## Band gaps of crystals that contain aluminium

For 14 crystals that contain aluminium, the band gaps listed here come from calculations with mBJ, carried out in VASP 6.6.1. Before these calculations, the crystal structures had been relaxed with a different method, r2SCAN. Unlike the other columns, the mean atomic mass needs no calculation of this kind, since it comes straight from the formula. These calculations say nothing about whether each crystal can be made in practice, and a few of them have so far existed only on paper.

| crystal | structure | band gap (eV) | mean atomic mass (u) |
|---|---|---|---|
| AlIn3Tl2Sb6 | C222 | 0.0 | 126 |
| Al3GaIn2Sb5As | Cm | 0.9 | 89 |
| AlIn2BAs4 | Cm | 0.2 | 71 |
| GaAl3As4 | P-43m | 1.9 | 56 |
| Al4As3P | R3m | 2.1 | 45 |
| AlGa5N6 | R3 | 3.4 | 38 |
| AlInO3 | R32 | 4.4 | 38 |
| SrAl2SnO6 | I-42m | 2.3 | 36 |
| MgHfAl2O6 | P-3m1 | 3.5 | 35 |
| YSc4AlN6 | P2/m | 1.1 | 32 |
| Sc3Al2GaN6 | Pmm2 | 1.9 | 29 |
| RbAlC2O6 | R-3 | 7.0 | 23 |
| Al2BN3 | P3m1 | 5.5 | 18 |
| Sc2AlB5N8 | Cm | 3.1 | 18 |

The largest band gap in the table belongs to RbAlC2O6, at 7.0 eV, while AlIn3Tl2Sb6 sits at the other end with 0.0 eV. As a rule, crystals with a larger band gap here have a lower mean atomic mass, though the pattern is not without exceptions. Not every crystal follows suit. Although AlGa5N6 exceeds Sc3Al2GaN6 in band gap, with 3.4 eV against 1.9 eV, its mean atomic mass of 38 u is higher than that of Sc3Al2GaN6, which is 29 u.